Calculations with PET-OMat-S in UPET 0.3.1 provide the substitution energy and distance to the site's neighbours of 9 cadmium-doped crystals, which are given in the table below.

\begin{tabular}{lrrrr}
\hline
crystal & crystal structure & defect & substitution energy (eV) & mean distance to neighbours (Å) \\
\hline
NbN & NiAs type & Cd-doped, cell of 36 atoms & 3.81 & 2.3538 \\
ScAlN2 & Cm & Cd-doped, +1.5\% biaxial strain in the (10-10) plane, cell of 36 atoms & 3.96 & 2.2892 \\
SiC & P6\_3mc & Cd-doped, cell of 48 atoms & 5.59 & 2.1739 \\
ScN & rock salt & Cd-doped, cell of 54 atoms & 6.00 & 2.3889 \\
CuAg & R-3m & Cd-doped, cell of 32 atoms & -0.34 & 2.8670 \\
ReSi & P2\_13 & Cd-doped, cell of 32 atoms & 2.31 & 2.8168 \\
CuAu3 & P4/mmm & Cd-doped, cell of 32 atoms & -0.02 & 2.8599 \\
LiAl2Rh & Heusler & Cd-doped, cell of 32 atoms & 1.13 & 2.6876 \\
GaInAsN & P3m1 & Cd-doped, cell of 36 atoms & 0.56 & 2.3811 \\
\hline
\end{tabular}

On the whole, the crystals with the higher substitution energy are those with the smaller distance to the site's neighbours. Compare Cd-doped ScN with Cd-doped NbN. The substitution energy is higher for Cd-doped ScN (6.00 eV, against 3.81 eV), while the distance to the site's neighbours of Cd-doped ScN is larger (2.3889 Å, against 2.3538 Å). A further exception is found when Cd-doped ReSi is compared with Cd-doped GaInAsN: Cd-doped ReSi has the higher substitution energy (2.31 eV against 0.56 eV), yet its distance to the site's neighbours is larger than that of Cd-doped GaInAsN (2.8168 Å against 2.3811 Å). Separating the 4 crystals that contain nitrogen from the others gives mean distances to the site's neighbours of 2.3533 Å and 2.6810 Å, respectively. Cd-doped CuAg shows the largest distance to the site's neighbours in the table (2.8670 Å), while the smallest belongs to Cd-doped SiC (2.1739 Å).